### Shear modulus, maximum zone-centre phonon frequency without LO shift, transverse speed of sound and elastic constant C13 of crystals of three elements from calculation

Using VASP with PBEsol, we calculated the shear modulus, maximum zone-centre phonon frequency without LO shift, transverse speed of sound and elastic constant C13 of 8 crystals of three elements, and the results are collected in the table.

| crystal | shear modulus (GPa) | max. phonon at Γ, no LO shift (cm⁻¹) | transverse speed of sound (km/s) | C13 (GPa) |
|---|---|---|---|---|
| Rb3NbO8 (I-42m) | 15 | 913 | 1.910 | 15 |
| LiInSe2 (P3m1) | 11 | 400 | 1.594 | 17 |
| SrMgSe2 (R-3m) | 30 | 253 | 2.589 | 35 |
| MgHgS2 (P6_3mc) | 16 | 373 | 1.801 | 41 |
| LuInO3 (R-3c) | 52 | 599 | 2.524 | 87 |
| InB2N3 (P3m1) | 108 | 1210 | 4.362 | 116 |
| InNiAu2 (P4/mmm) | 34 | 175 | 1.530 | 141 |
| ZnNiPt2 (P4/mmm) | 78 | 238 | 2.213 | 191 |

InB2N3 has the highest shear modulus in the table, at 108 GPa, and LiInSe2 the lowest, at 11 GPa. Shear modulus and elastic constant C13 tend to rise together here: where the shear modulus is higher, the elastic constant C13 is usually higher too. Consider Rb3NbO8 and LiInSe2. Although the shear modulus of Rb3NbO8 is higher (15 GPa against 11 GPa), its elastic constant C13 is lower: 15 GPa against 17 GPa.